### A comparison of formation energy, longitudinal speed of sound and bulk modulus across crystals of space group R3m

For 16 crystals of space group R3m, we collect here the formation energy, longitudinal speed of sound and bulk modulus as obtained from LDA calculations carried out in VASP 6.6.1.

| crystal | formation energy (eV/atom) | longitudinal speed of sound (km/s) | bulk modulus (GPa) |
|---|---|---|---|
| ScZnAlO4 | -3.13 | 8.115 | 200.97 |
| Mg2SeS | -1.37 | 5.302 | 56.07 |
| HfSi4GeN8 | -1.15 | 9.142 | 266.60 |
| Be3CdSe3S | -0.74 | 5.277 | 78.67 |
| AlCuSeS | -0.71 | 5.245 | 78.32 |
| Zn5TeSe4 | -0.59 | 4.352 | 67.34 |
| Al2AsP | -0.53 | 6.717 | 82.14 |
| Sn4SeS7 | -0.48 | 4.141 | 43.71 |
| B2PN | -0.45 | 12.382 | 231.35 |
| Al3Ga2As5 | -0.41 | 5.460 | 75.10 |
| CdPbTeSe | -0.38 | 3.366 | 60.76 |
| AlGa4As3P2 | -0.38 | 5.586 | 80.76 |
| ZnCdTe2 | -0.36 | 3.545 | 49.59 |
| AlIn4As2P3 | -0.25 | 4.824 | 69.04 |
| GaIn3SbP3 | -0.16 | 4.592 | 65.71 |
| AlB3As2P2 | -0.13 | 8.093 | 129.31 |

In most cases, a crystal with a higher bulk modulus than another also has a higher longitudinal speed of sound. An example of an exception is provided by Zn5TeSe4 and Mg2SeS. The bulk modulus is higher for Zn5TeSe4 (67.34 GPa) than for Mg2SeS (56.07 GPa), but the longitudinal speed of sound is lower for Zn5TeSe4, at 4.352 km/s against 5.302 km/s. At one end of the range stands HfSi4GeN8, with a bulk modulus of 266.60 GPa, and at the other Sn4SeS7, with 43.71 GPa. Averaged over the 6 crystals that contain selenium, the bulk modulus is 64.14 GPa, while the remaining crystals average 125.06 GPa.